For 14 crystals of two elements, UPET calculations at the PET-OMat-S+D3(BJ) level give the shear modulus and elastic constant C11 shown below.

```
crystal,shear modulus (GPa),C11 (GPa)
SiO2 (CdI2 type),65,517.4
Sc2O3 (P-3m1),39,290.3
Lu2O3 (P-3m1),53,284.9
MgO (zinc blende),52,155.0
In2S3 (P-3m1),22,114.3
ZnSe (zinc blende),27,85.0
Mg3Sb2 (P-3m1),19,76.9
InAs (zinc blende),26,75.8
InS (P6_3/mmc),18,75.3
MgBr2 (CdI2 type),12,67.0
BaCl2 (P-62m),15,56.9
InTe (R3m),13,50.8
InSb (zinc blende),12,47.7
InF3 (R-3c),21,44.5
```

As elastic constant C11 rises, shear modulus mostly rises too. Compare MgBr2 with InF3. With 67.0 GPa, MgBr2 has the higher elastic constant C11 (against 44.5 GPa), yet its shear modulus of 12 GPa is lower than the 21 GPa of InF3.

Of all entries, SiO2 has the highest elastic constant C11 (517.4 GPa) and InF3 the lowest (44.5 GPa). The 4 crystals that contain oxygen have a mean elastic constant C11 of 311.9 GPa. The others average 69.4 GPa.